Calculated defect formation energy and gap between filled and empty levels of sulfur vacancies

The following table gives calculated values for the defect formation energy and gap between filled and empty levels of 16 sulfur vacancies. All values come from PBE calculations performed in CP2K 2026.2.

| crystal | crystal structure | defect | defect formation energy (eV) | gap between filled and empty levels (eV) |
|---|---|---|---|---|
| ZrSO | P4/nmm | S vacancy, cell of 47 atoms | 2.901 | 0.00 |
| Zr2HfSnS8 | C2/m | S vacancy (next to 1 Hf, 1 Sn and 1 Zr), cell of 23 atoms | 1.114 | 0.00 |
| SnSeS | Imma | S vacancy, cell of 23 atoms | 1.121 | 0.00 |
| Hf3TeS5 | – | S vacancy (site 4 of 5), sheet, cell of 26 atoms | 3.889 | 0.00 |
| Zr2HfS6 | – | S vacancy (next to 1 Hf and 2 Zr), sheet, cell of 26 atoms | 3.054 | 0.00 |
| HfTiSn2S8 | C2/m | S vacancy (next to 2 Sn and 1 Ti), cell of 23 atoms | 0.800 | 0.00 |
| Zn4TeSeS2 | R3m | S vacancy (site 2 of 2), cell of 31 atoms | 3.492 | 0.47 |
| SrCaTeS | R3m | S vacancy, cell of 27 atoms | 4.761 | 0.54 |
| SiGe3S8 | C2 | S vacancy (site 1 of 4), cell of 23 atoms | 1.266 | 1.03 |
| Zn3SeS2 | Cm | S vacancy (site 1 of 2), +1.2% biaxial strain in the (11-20) plane, cell of 23 atoms | 3.694 | 1.23 |
| KS | P-62m | S vacancy (site 1 of 2), cell of 35 atoms | 0.956 | 1.43 |
| Zn2CdS3 | P3m1 | S vacancy (site 4 of 6), cell of 35 atoms | 2.036 | 1.53 |
| ZnGa4HgS8 | C2 | S vacancy (site 1 of 4), cell of 27 atoms | 2.578 | 1.75 |
| ZnS | P6_3mc | S vacancy (site 1 of 3), cell of 35 atoms | 3.631 | 1.83 |
| KInP2S7 | C2 | S vacancy (site 4 of 4), cell of 32 atoms | 0.558 | 1.95 |
| LiHS | Pcca | S vacancy (site 2 of 2), cell of 47 atoms | 2.336 | 3.55 |

Knowing the gap between filled and empty levels of a crystal in the table gives little indication of its defect formation energy.

The energies listed refer to neutral defects and to exchange of atoms with the pure elements.